For 13 crystals of the CsCl type, the density of states near the Fermi level and Fermi velocity were calculated with LDA using FLEUR. The results are given in the table. The structures used in these calculations had previously been relaxed with PBEsol. The column of mean atomic masses follows from the formulas and requires no calculation of the crystals.

| crystal | mean atomic mass (u) | DOS within 0.2 eV of the Fermi level (states/eV per atom) | mean Fermi velocity (×10⁵ m/s) |
|---|---|---|---|
| FeNi | 57.3 | 1.6 | 2.4 |
| FePd | 81.1 | 1.6 | 2.7 |
| TiPd | 77.1 | 1.5 | 3.6 |
| TiNi | 53.3 | 1.4 | 3.4 |
| TiCo | 53.4 | 1.4 | 3.2 |
| IrSi | 110.2 | 1.1 | 3.5 |
| LiMn | 30.9 | 1.0 | 2.3 |
| BaZn | 101.4 | 0.7 | 6.3 |
| InSb | 118.3 | 0.6 | 11.1 |
| InRh | 108.9 | 0.6 | 3.8 |
| BeNi | 33.9 | 0.5 | 4.4 |
| LiMg | 15.6 | 0.4 | 8.9 |
| MgHg | 112.4 | 0.3 | 14.2 |

Grouping the table by whether the crystals contain titanium gives a mean density of states near the Fermi level of 1.4 states/eV per atom for those 3 crystals and 0.8 states/eV per atom for the others. With some exceptions, the crystals with a higher Fermi velocity are those with a lower density of states near the Fermi level. Although the Fermi velocity of TiPd (3.6 ×10⁵ m/s) is higher than that of LiMn (2.3 ×10⁵ m/s), the density of states near the Fermi level of TiPd (1.5 states/eV per atom) is higher than that of LiMn (1.0 states/eV per atom).